The table below lists the density, volume per atom and bulk modulus of 10 crystals of space group Pm-3m that contain selenium, all calculated with r2SCAN in VASP.

| crystal | density (g/cm³) | volume per atom (Å³) | bulk modulus (GPa) |
|---|---|---|---|
| Pt4SeS3 | 12.1 | 16.4 | 160.6 |
| Se | 5.9 | 22.3 | 77.7 |
| Ca4SeS3 | 2.9 | 23.9 | 58.2 |
| Ca4Se3S | 3.5 | 25.5 | 53.5 |
| K3SeF | 2.7 | 26.5 | 26.3 |
| Ca3SnSe4 | 4.3 | 26.5 | 52.7 |
| Pb4TeSe3 | 8.0 | 31.0 | 50.4 |
| Pb4Te3Se | 8.0 | 33.6 | 45.6 |
| K8SeS3 | 1.9 | 34.8 | 19.7 |
| K8Se3S | 2.2 | 36.8 | 18.3 |

Sorting the crystals by bulk modulus reveals a general tendency for the volume per atom to be smaller where the bulk modulus is higher. The trend does not hold for every pair. For Pb4TeSe3 the bulk modulus is 50.4 GPa, higher than the 26.3 GPa of K3SeF, but the volume per atom of Pb4TeSe3 is 31.0 Å³, which is larger than the 26.5 Å³ found for K3SeF.